# Calculated mean nearest-neighbour distance and density for crystals that contain tellurium

We start from a table of 18 crystals that contain tellurium. The columns give the mean nearest-neighbour distance and density, which were obtained from PET-OMAD-S calculations run in UPET. The mean atomic mass is not a result of the calculations. It follows directly from the chemical formula.

```
crystal       structure  mean nearest-neighbour distance (Å)  mean atomic mass (u)  density (g/cm³)
Pb3TeSe2           C2/c                                 3.06                   151             8.35
SnBi2Te4           Fmmm                                 3.08                   150             7.32
Pt4TeS3           I-42m                                 2.35                   126            10.29
ZnCd2Te3           Imm2                                 2.69                   112             5.81
Cd8Te6SeS         F-43m                                 2.68                   111             5.73
InCuTe2           P-4m2                                 2.63                   108             6.05
Zn5CdTe6           P31m                                 2.64                   100             5.75
Be2HgTe2Se        I-4m2                                 2.43                    92             6.41
Mg2ZnCdTe4           P1                                 2.71                    92             4.75
Be2Cd4Te3Se3       P3m1                                 2.50                    91             5.56
CdCu2SnTeSe3         Cm                                 2.47                    90             5.93
TeSe5                C2                                 2.48                    87             5.72
AlCuTe2            R-3m                                 2.77                    86             6.63
LiCoTe2            R-3m                                 2.66                    80             6.50
Mg2Zn2Te3Se        Fmm2                                 2.57                    80             4.61
Zn2TeS           P4/mmm                                 2.67                    73             6.17
Be7HgTe2Se6        Amm2                                 2.27                    62             5.32
Na5Li3Te4         P-43m                                 3.01                    54             3.13
```

The mean nearest-neighbour distance ranges from 2.27 Å for Be7HgTe2Se6 up to 3.08 Å for SnBi2Te4. In this set of crystals, knowing the mean atomic mass tells us little about the mean nearest-neighbour distance.